The table lists the net spin moments per atom of 9 crystals that contain rhenium, calculated with PBE in FLEUR. The column of mean atomic mass is taken from the formula of each crystal.

<table>
<tr><th>crystal</th><th>net moment per atom (μB)</th><th>mean atomic mass (u)</th></tr>
<tr><td>Sr2MnReBi4 (I-4m2)</td><td>0.33</td><td>156.5</td></tr>
<tr><td>Sr2MnRePb4 (I-4m2)</td><td>0.42</td><td>155.6</td></tr>
<tr><td>TaCoRe (P3m1)</td><td>0.71</td><td>142.0</td></tr>
<tr><td>Fe2Re (P6_3/mmc)</td><td>0.68</td><td>99.3</td></tr>
<tr><td>FeCoNiRe (Pmmm)</td><td>0.30</td><td>89.9</td></tr>
<tr><td>ZnRePb2O6 (Fm-3m)</td><td>0.07</td><td>76.2</td></tr>
<tr><td>Ba2ZnReO6 (Fm-3m)</td><td>0.10</td><td>62.2</td></tr>
<tr><td>Sr2ZnReO6 (Fm-3m)</td><td>0.10</td><td>52.3</td></tr>
<tr><td>Sr2MgReO6 (Fm-3m)</td><td>0.09</td><td>48.2</td></tr>
</table>

The net spin moment per atom ranges from 0.07 μB for ZnRePb2O6 to 0.71 μB for TaCoRe. The mean atomic mass and the net spin moment per atom mostly rise together across the table. Sr2MnReBi4 runs against this: its mean atomic mass is higher than that of TaCoRe (156.5 u against 142.0 u), yet its net spin moment per atom is smaller (0.33 μB against 0.71 μB).